We calculate the band gaps of 13 crystals of four elements with GLLB-SC, using GPAW 26.7.0, and collect the results in the table below. You start from structures that were already relaxed with HSE06. The column with the mean atomic mass follows from the formula and does not depend on the calculations.

```
crystal	structure	mean atomic mass (u)	band gap (eV)
Zn4SiSn3P8	C2	55.85	2.070
Ba2ZrTiO6	Cmcm	50.97	4.562
Zn2GaCuTe4	I-42m	96.80	1.339
CdHg2C3N6	C2/m	52.81	2.100
Ba2ZrTiO6	Fm-3m	50.97	4.727
ZnSiAsP	P-4	49.84	2.113
GaCd2CuS4	I-42m	60.79	2.030
ZnHgPbSe3	P3m1	118.35	1.297
ZnBePbSe3	P3m1	86.42	1.209
Ba2TaBiO6	C2/m	76.06	4.308
Li8SnPbO8	Amm2	28.30	4.129
ZnCdSi2As4	I-4	66.71	1.552
NaGa2AgTe4	I-4	97.59	1.500
```

Ba2ZrTiO6 (Fm-3m) has the largest band gap in the table, 4.727 eV, and ZnBePbSe3 has the smallest, 1.209 eV. You can see a tendency for the mean atomic mass to be lower where the band gap is larger.

Ba2TaBiO6 and Zn4SiSn3P8 go against the tendency. The band gap of Ba2TaBiO6 is larger (4.308 eV, compared with 2.070 eV), and still its mean atomic mass is higher: 76.06 u compared with 55.85 u. If you average the band gap over the 4 crystals that contain oxygen, you get 4.431 eV. For the remaining crystals you get 1.690 eV.